# Calculated elastic constant C33 and band gap for crystals of space group R-3m that contain oxygen

For 8 crystals of space group R-3m that contain oxygen, the elastic constant C33 and band gap were calculated at the PBEsol level in the unnamed plane-wave code. The results are tabulated below. The mean atomic mass column was taken from the formula, not from the calculations.

\begin{tabular}{lrrr}
\hline
crystal & C33 (GPa) & mean atomic mass (u) & band gap (eV) \\
\hline
NiO & 287.1 & 37.3 & 0.7 \\
NaCoO2 & 226.8 & 28.5 & 0.8 \\
Cs2Pb2O3 & 37.0 & 104.0 & 1.2 \\
Mg3ZnSn2O8 & 272.6 & 36.0 & 1.2 \\
Zn2GaIn3O8 & 261.0 & 48.1 & 1.4 \\
LaAgO2 & 195.1 & 69.7 & 3.0 \\
Mg3ZnO4 & 333.2 & 25.3 & 3.3 \\
Mg3ZnSi2O8 & 343.7 & 23.0 & 3.7 \\
\hline
\end{tabular}

A higher elastic constant C33 mostly went together with a lower mean atomic mass. NiO and NaCoO2 went against this trend. NiO had the higher elastic constant C33 of the two (287.1 GPa against 226.8 GPa), yet its mean atomic mass was higher: 37.3 u against 28.5 u. The elastic constant C33 ranged from 37.0 GPa for Cs2Pb2O3 to 343.7 GPa for Mg3ZnSi2O8. The mean elastic constant C33 was 302.6 GPa among the 4 crystals that contain zinc and 186.5 GPa among the rest.